The following table gathers 9 crystals of space group Cmmm that contain fluorine, together with their density and volume per atom as calculated at the PBE level in VASP 6.6.1. Only the mean atomic mass stands apart here, as it is obtained from the formula and not from the calculations.

```
crystal  density (g/cm³)  mean atomic mass (u)  volume per atom (Å³)
KZrF4               3.00                    34                 19.02
CaMg3F8             3.27                    22                 11.20
YGaF4               3.33                    39                 19.51
BeGeF4              3.80                    26                 11.48
Ge5F                4.33                    64                 24.43
TaF3                5.61                    59                 17.60
SmF                 6.61                    85                 21.26
Y2HfF               6.87                    94                 22.67
Bi3F               10.23                   161                 26.20
```

If you plot the volume per atom against the mean atomic mass, most points follow a rising trend, so a higher mean atomic mass usually means a larger volume per atom. You can see an exception in TaF3 and KZrF4: TaF3 has the higher mean atomic mass of the two, 59 u compared with 34 u, and still its volume per atom (17.60 Å³) is smaller than that of KZrF4 (19.02 Å³).